## Band gaps computed for crystals that contain yttrium

Here are 9 crystals that contain yttrium with their band gaps. The values were calculated with LDA, using GPAW. For the crystal structures, a relaxation with another method, PBEsol, was done first. I should add that the mean atomic mass was not calculated in the runs. You get it from the formula alone.

\begin{tabular}{lrrr}
\hline
crystal & structure & mean atomic mass (u) & band gap (eV) \\
\hline
Lu3YO6 & R3 & 70.98 & 3.69 \\
LaYScAlO6 & R3 & 39.57 & 4.27 \\
YCoIr4 & Cmmm & 152.79 & 0.00 \\
YNbPd & I4mm & 96.08 & 0.00 \\
YScAl2O6 & Fm-3m & 28.38 & 1.72 \\
Y2CdSe4 & spinel & 86.59 & 0.36 \\
Y3Te3N & P-62m & 94.79 & 0.00 \\
LaYO3 & P3m1 & 55.16 & 3.96 \\
YIr5 & P6/mmm & 175.00 & 0.00 \\
\hline
\end{tabular}

On the whole, the mean atomic mass goes down as the band gap goes up: where the band gap is larger, the mean atomic mass is mostly lower. An example that does not fit is LaYO3, whose band gap of 3.96 eV is larger than the 1.72 eV of YScAl2O6, while its mean atomic mass, at 55.16 u, is higher than the 28.38 u of YScAl2O6.